# Overview of Poisson's ratio, Debye temperature and mean nearest-neighbour distance in crystals of space group Pm

This table collects 6 crystals of space group Pm. Their Poisson's ratio, Debye temperature and mean nearest-neighbour distance were calculated with VASP 6.6.1 at the PBEsol level.

```
crystal      Poisson's ratio  elastic Debye temperature (K)  mean nearest-neighbour distance (Å)
MgZn2CdTe4              0.33                            191                                 2.67
Al3GaSb2AsP             0.27                            326                                 2.47
Ga2In2SeS3              0.22                            257                                 2.45
Al2Cu2S3O               0.32                            405                                 2.09
ZrHfGeSnO8              0.30                            557                                 2.00
Al5GaN6                 0.26                            839                                 1.90
```

On the whole, Debye temperature and mean nearest-neighbour distance move in opposite directions here: a higher Debye temperature usually comes with a smaller mean nearest-neighbour distance. An example that goes the other way: the Debye temperature of Al3GaSb2AsP (326 K) is higher than that of Ga2In2SeS3 (257 K), and still Al3GaSb2AsP has a larger mean nearest-neighbour distance, 2.47 Å compared with 2.45 Å. Among the crystals in the table, MgZn2CdTe4 has the largest mean nearest-neighbour distance at 2.67 Å, and Al5GaN6 has the smallest at 1.90 Å.